Selected crystals of two elements: calculated maximum zone-centre phonon frequency without LO shift and density

Values of maximum zone-centre phonon frequency without LO shift and density are given for 10 crystals of two elements. They were obtained from PET-OMAD-S calculations run in UPET 0.3.1. The mean atomic mass is not a calculated result. It follows from the chemical formula.

```
crystal	structure	mean atomic mass (u)	max. phonon at Γ, no LO shift (cm⁻¹)	density (g/cm³)
Rh2O3	R-3c	51	621	8.09
Si13Sn	R3	35	496	2.75
BePd	CsCl type	58	381	8.75
NiAs2	Pa-3	70	272	7.40
YRh2	cubic Laves	98	272	9.51
TiMo	Cmmm	72	235	7.77
NiS	rock salt	45	235	6.00
CaGe2	CdI2 type	62	231	4.57
NbRe5	Cmmm	171	224	18.80
TaRu	CsCl type	141	166	15.14
```

A higher mean atomic mass mostly goes with a lower maximum zone-centre phonon frequency without LO shift in these crystals. Counter to this, YRh2 combines a higher mean atomic mass than CaGe2 (98 u against 62 u) with a higher maximum zone-centre phonon frequency without LO shift (272 cm⁻¹ against 231 cm⁻¹). The maximum zone-centre phonon frequency without LO shift ranges from 166 cm⁻¹ for TaRu to 621 cm⁻¹ for Rh2O3.